Table of ionisation energy, electron affinity and minimum direct gap: films that contain magnesium

The ionisation energy, electron affinity and minimum direct gap of 13 films that contain magnesium were computed with the unnamed code, using PBEsol, and are shown in the following table.

```
crystal            crystal structure                    film  ionisation energy (eV)  electron affinity (eV)  minimum direct gap (eV)
Mg2TaN3(010)                    C2/m                  13.9 Å                   4.602                    4.35                    0.255
MgHfIn2O6(11-20)               P-3m1                   7.0 Å                   5.892                    4.04                    1.850
La2MgHfSO5(11-20)                  –  11 Å, S at the surface                   6.981                    3.93                    3.063
MgZnBeP2(11-20)                    –  8 Å, Be at the surface                   4.944                    3.74                    1.206
MgZn2CdS4(11-20)                P3m1                   5.9 Å                   6.118                    3.59                    2.537
Sr2MgSb2(100)                 Cmc2_1                   7.1 Å                   3.775                    3.50                    0.306
MgGeO3(10-11)                    R-3                  12.3 Å                   5.956                    3.47                    2.491
MgZn4Se4S(11-20)                 R3m                   4.0 Å                   5.911                    3.40                    2.510
MgSiN2(11-20)                   P3m1                  10.8 Å                   4.597                    2.93                    1.663
Mg3Zn2O5(110)                 I4/mmm                   4.2 Å                   5.056                    2.89                    2.544
MgO(11-20)                  P6_3/mmc                   8.7 Å                   5.307                    2.26                    3.051
MgH2(001)                     rutile                  18.0 Å                   5.353                    2.13                    3.936
BaMgF4(010)                   Cmc2_1                   7.3 Å                   8.261                    1.54                    6.719
```

On the whole, a higher ionisation energy goes together with a larger minimum direct gap in this table. The tendency does not hold for MgZn2CdS4(11-20) and MgH2(001). With 6.118 eV against 5.353 eV, MgZn2CdS4(11-20) has the higher ionisation energy, but with 2.537 eV against 3.936 eV, its minimum direct gap is smaller. No crystal in the table exceeds the ionisation energy of BaMgF4(010), which is 8.261 eV, and none falls below that of Sr2MgSb2(100), which is 3.775 eV.